A comparison of maximum lasting d-shell moment and Sommerfeld coefficient for crystals that contain cobalt

In the following table I have gathered the maximum lasting d-shell moment and Sommerfeld coefficient of 14 crystals that contain cobalt, which were obtained from PBEsol+DMFT calculations carried out in w2dynamics. These calculations start from crystal structures which had been relaxed with r2SCAN beforehand. DMFT describes the paramagnet at 600 K. It should be said that the mean atomic mass does not come from the calculations but simply from the formula of each crystal.

```json
[
  {"crystal": "Al4CoNi", "structure": "P4/mmm", "mean atomic mass (u)": 38, "max. lasting moment of a d shell (μB)": 0.159, "Sommerfeld coefficient γ (mJ/(K²·mol of atoms))": 1.50},
  {"crystal": "ScCo", "structure": "CsCl type", "mean atomic mass (u)": 52, "max. lasting moment of a d shell (μB)": 0.187, "Sommerfeld coefficient γ (mJ/(K²·mol of atoms))": 1.56},
  {"crystal": "AlCoGe", "structure": "P4/nmm", "mean atomic mass (u)": 53, "max. lasting moment of a d shell (μB)": 0.116, "Sommerfeld coefficient γ (mJ/(K²·mol of atoms))": 1.71},
  {"crystal": "TiCo3", "structure": "Cu3Au type", "mean atomic mass (u)": 56, "max. lasting moment of a d shell (μB)": 0.372, "Sommerfeld coefficient γ (mJ/(K²·mol of atoms))": 6.17},
  {"crystal": "CoGe2", "structure": "I4/mcm", "mean atomic mass (u)": 68, "max. lasting moment of a d shell (μB)": 0.097, "Sommerfeld coefficient γ (mJ/(K²·mol of atoms))": 1.33},
  {"crystal": "CoGe2", "structure": "fluorite", "mean atomic mass (u)": 68, "max. lasting moment of a d shell (μB)": 0.071, "Sommerfeld coefficient γ (mJ/(K²·mol of atoms))": 1.18},
  {"crystal": "CrCo10W", "structure": "Cm", "mean atomic mass (u)": 69, "max. lasting moment of a d shell (μB)": 0.569, "Sommerfeld coefficient γ (mJ/(K²·mol of atoms))": 7.92},
  {"crystal": "Ga4Co6Ge3Sn", "structure": "C2", "mean atomic mass (u)": 69, "max. lasting moment of a d shell (μB)": 0.247, "Sommerfeld coefficient γ (mJ/(K²·mol of atoms))": 1.88},
  {"crystal": "CoPtSi", "structure": "half-Heusler", "mean atomic mass (u)": 94, "max. lasting moment of a d shell (μB)": 0.166, "Sommerfeld coefficient γ (mJ/(K²·mol of atoms))": 1.44},
  {"crystal": "Co2Ni4Pt3", "structure": "C2/m", "mean atomic mass (u)": 104, "max. lasting moment of a d shell (μB)": 1.327, "Sommerfeld coefficient γ (mJ/(K²·mol of atoms))": 16.79},
  {"crystal": "Ti2Co3Pt2Ir", "structure": "C2/m", "mean atomic mass (u)": 107, "max. lasting moment of a d shell (μB)": 0.534, "Sommerfeld coefficient γ (mJ/(K²·mol of atoms))": 3.36},
  {"crystal": "CoIr2Sn3", "structure": "Cmmm", "mean atomic mass (u)": 133, "max. lasting moment of a d shell (μB)": 0.315, "Sommerfeld coefficient γ (mJ/(K²·mol of atoms))": 1.19},
  {"crystal": "Co2NiPt5", "structure": "I4/mmm", "mean atomic mass (u)": 144, "max. lasting moment of a d shell (μB)": 1.650, "Sommerfeld coefficient γ (mJ/(K²·mol of atoms))": 21.37},
  {"crystal": "CoNi2Pt12", "structure": "I4/m", "mean atomic mass (u)": 168, "max. lasting moment of a d shell (μB)": 1.680, "Sommerfeld coefficient γ (mJ/(K²·mol of atoms))": 6.79}
]
```

In most cases, the crystals with a larger maximum lasting d-shell moment are also the ones whose Sommerfeld coefficient is larger, so the two properties tend to rise together. When CoIr2Sn3 and AlCoGe are compared, the tendency is reversed: CoIr2Sn3 has the larger maximum lasting d-shell moment, 0.315 μB against 0.116 μB, yet its Sommerfeld coefficient is smaller, 1.19 mJ/(K²·mol of atoms) against 1.71 mJ/(K²·mol of atoms).